For each of 10 crystals with the zinc-blende structure, the following table gives the mean nearest-neighbour distance, Debye temperature and band gap as calculated with PBEsol in SIESTA.

| crystal | mean nearest-neighbour distance (Å) | elastic Debye temperature (K) | band gap (eV) |
|---|---|---|---|
| InSb | 2.837 | 194.8 | 0.0 |
| AlN | 1.899 | 909.0 | 3.2 |
| TiC | 2.032 | 417.0 | 0.4 |
| CdSe | 2.643 | 168.2 | 0.6 |
| AlAs | 2.473 | 384.2 | 1.4 |
| SiC | 1.896 | 1145.7 | 1.2 |
| AlSb | 2.679 | 284.9 | 1.2 |
| GaSb | 2.663 | 251.3 | 0.0 |
| InAs | 2.654 | 238.6 | 0.0 |
| BAs | 2.083 | 658.1 | 1.3 |

Of all entries, CdSe has the lowest Debye temperature at 168.2 K, whereas SiC reaches 1145.7 K, the highest Debye temperature listed. Moving to entries with a higher Debye temperature, one usually finds that the mean nearest-neighbour distance is smaller.

An exception is AlSb: its Debye temperature (284.9 K) is higher than that of CdSe (168.2 K), yet its mean nearest-neighbour distance, 2.679 Å, is larger than that of CdSe (2.643 Å). Averaged over the 3 entries that contain antimony, the Debye temperature is 243.7 K, whereas the remaining crystals average 560.1 K. The series AlSb 284.9 K, GaSb 251.3 K, InSb 194.8 K shows a steady fall of the Debye temperature as one element is exchanged for those below it in its group.